For 16 point defects in crystals that contain barium, the table gives the defect formation energy and density of states near the Fermi level as calculated with PBE in Quantum ESPRESSO.

```
crystal	crystal structure	defect	defect formation energy (eV)	DOS within 0.4 eV of the Fermi level (states/eV per atom)
Ba6NaSc	P-6m2	Sc interstitial, cell of 25 atoms	1.28	1.84
BaHg	CsCl type	Hg vacancy, cell of 31 atoms	1.25	0.84
BaTi2As2O	P4/mmm	Ti-on-As antisite, cell of 24 atoms	4.59	0.75
BaPd2As2	I4/mmm	Ba vacancy, cell of 24 atoms	3.49	0.56
Ba5Al5Pb	P-6m2	Al vacancy (4-fold site), cell of 32 atoms	1.42	0.50
BaIn4Si3	P4/mmm	Si vacancy (5-fold site), cell of 31 atoms	-0.14	0.48
BaRu2As2	I4/mmm	Ba vacancy, cell of 24 atoms	2.95	0.47
BaHfCCl	R3m	Cl vacancy, cell of 27 atoms	3.85	0.42
CsBaSb4	Pm	Cs-on-Ba antisite, cell of 36 atoms	1.86	0.40
BaPtSi	P2_13	Si-on-Pt antisite, cell of 24 atoms	2.06	0.36
BaAlCdSi2	P3m1	Cd vacancy, cell of 29 atoms	0.18	0.35
Ba2LaCu3O7	Pmmm	O vacancy (site 4 of 4), cell of 25 atoms	2.02	0.28
BaMg4Si3	P4/mmm	Si vacancy (8-fold site), cell of 31 atoms	1.76	0.26
Ba2ZrNbO6	Fm-3m	Ba vacancy, cell of 29 atoms	2.47	0.14
BaCd2Sb2	P-3m1	Sb vacancy, cell of 29 atoms	2.01	0.14
BaSrNb2O6	Fm-3m	Nb vacancy, cell of 29 atoms	2.50	0.08
```

No tendency connects the density of states near the Fermi level with the defect formation energy among these crystals. All defects are taken as neutral. Their energies are given for atoms exchanged with the pure elements.